The table lists the elastic constant C11, shear modulus, longitudinal speed of sound and maximum zone-centre phonon frequency without LO shift of 8 crystals of two elements. All values were calculated with rigid-ion Morse in LAMMPS 22 Jul 2025.

```
crystal    structure  C11 (GPa)  shear modulus (GPa)  longitudinal speed of sound (km/s)  max. phonon at Γ, no LO shift (cm⁻¹)
GeO2          rutile        435                  164                                9.01                                 974.4
MgO      zinc blende        136                   30                                7.65                                 475.6
BaO        rock salt        138                   29                                3.97                                 272.6
Sc2O3           R-3c        340                   99                                9.34                                 755.0
SiO2          rutile        458                  144                               11.09                                1037.9
ZnO         wurtzite        213                   39                                5.91                                 658.3
SnO2            Pa-3        418                  129                                7.32                                 773.9
SnO2          rutile        302                  117                                7.28                                 857.2
```

The highest maximum zone-centre phonon frequency without LO shift belongs to SiO2, at 1037.9 cm⁻¹. The lowest maximum zone-centre phonon frequency without LO shift belongs to BaO, at 272.6 cm⁻¹. The maximum zone-centre phonon frequency without LO shift and the shear modulus tend to rise together. A higher maximum zone-centre phonon frequency without LO shift usually comes with a higher shear modulus. Compare SiO2 and GeO2. The maximum zone-centre phonon frequency without LO shift of SiO2 is higher: 1037.9 cm⁻¹ against 974.4 cm⁻¹. But its shear modulus is lower: 144 GPa against 164 GPa. Series: SiO2 1037.9 cm⁻¹, GeO2 974.4 cm⁻¹, SnO2 (rutile) 857.2 cm⁻¹. One element is replaced by the next one down its group. Each time the maximum zone-centre phonon frequency without LO shift drops.